For 12 crystals of three elements, formation energy and mean nearest-neighbour distance were calculated with PBE using VASP. The results are given below. Unlike the other quantities, the mean atomic mass requires no calculation of the crystal. It is fixed by the formula.

```
crystal    structure  mean atomic mass (u)  formation energy (eV/atom)  mean nearest-neighbour distance (Å)
Ag8SbAs3        Amm2                 100.8                      0.1072                                2.743
TaW2Mo2         Fmm2                 148.1                     −0.0504                                2.740
Li3AuBr4      I4/mmm                  67.2                     −1.1679                                2.740
Cu2AgSb         P3m1                  89.2                      0.1417                                2.628
Ga7Sb2As5        R3m                  79.0                     −0.2661                                2.514
CdZnS2            Cm                  60.5                     −0.7108                                2.409
Ru6Si2Ge       P-62m                  81.7                     −0.1700                                2.396
PrRu3C2       P6/mmm                  78.0                     −0.1194                                2.272
Hf4TaN5       I4/mmm                  96.5                     −1.5745                                2.241
VW2N3         Pmn2_1                  76.8                     −0.5187                                2.139
ZrW3O8          P2/m                  64.2                     −2.1276                                1.997
ZnGeO3           R3c                  37.2                     −1.4763                                1.920
```

Crystals with a larger mean nearest-neighbour distance mostly have a higher formation energy as well. Li3AuBr4 and PrRu3C2 deviate from this tendency. Li3AuBr4 has the larger mean nearest-neighbour distance of the two (2.740 Å against 2.272 Å), yet its formation energy is lower than that of PrRu3C2 (−1.1679 eV/atom against −0.1194 eV/atom). The mean nearest-neighbour distance is almost equal for PrRu3C2 (2.272 Å) and Hf4TaN5 (2.241 Å). The formation energy, however, differs clearly: −0.1194 eV/atom against −1.5745 eV/atom.